**Maximum zone-centre phonon frequency without LO shift, formation energy and density of crystals of space group P-3m1 that contain ruthenium**

The maximum zone-centre phonon frequency without LO shift, formation energy and density in this table came from MACE-MPA-0 calculations run in MACE 0.3.16, one for each of the 8 crystals of space group P-3m1 that contain ruthenium.

| crystal | max. phonon at Γ, no LO shift (cm⁻¹) | formation energy (eV/atom) | density (g/cm³) |
|---|---|---|---|
| Ba3CaRu2S9 | 361 | -1.002 | 4.3 |
| Al3Ru2 | 342 | -0.442 | 6.0 |
| Nb2RuN3 | 403 | -0.428 | 8.6 |
| RuMo2Si6 | 378 | -0.130 | 5.7 |
| NiRuBi2 | 154 | 0.127 | 11.9 |
| NiCu3Ru2 | 234 | 0.164 | 9.9 |
| Pt2Ru3 | 212 | 0.646 | 13.8 |
| Cu2Ru3 | 259 | 0.760 | 9.9 |

On the whole, density and maximum zone-centre phonon frequency without LO shift pulled in opposite directions here. Where the density was higher, the maximum zone-centre phonon frequency without LO shift was mostly lower. An exception we marked was Nb2RuN3. Its density of 8.6 g/cm³ was higher than the 4.3 g/cm³ of Ba3CaRu2S9, but its maximum zone-centre phonon frequency without LO shift of 403 cm⁻¹ came out higher than the 361 cm⁻¹ of Ba3CaRu2S9. Looking down the maximum zone-centre phonon frequency without LO shift column, Nb2RuN3 came out on top with 403 cm⁻¹, while NiRuBi2 was at the other end with 154 cm⁻¹.